## Crystals with the rock-salt structure compared by lattice parameter a and density

I ran r2SCAN+D3(BJ) calculations in VASP for 9 crystals with the rock-salt structure, and the table collects the resulting lattice parameter a and density.

| crystal | a (Å) | density (g/cm³) |
|---|---|---|
| SrTe | 6.6682 | 4.8 |
| LaP | 6.0367 | 5.1 |
| AsTe | 5.8586 | 6.7 |
| GdAs | 5.8509 | 7.7 |
| MgS | 5.1597 | 2.7 |
| HgO | 4.8574 | 12.6 |
| CuS | 4.8220 | 5.7 |
| GeC | 4.3263 | 6.9 |
| SiC | 4.0110 | 4.1 |

The densities range from 2.7 g/cm³ for MgS up to 12.6 g/cm³ for HgO. Here the density and the lattice parameter a appear to go their own ways.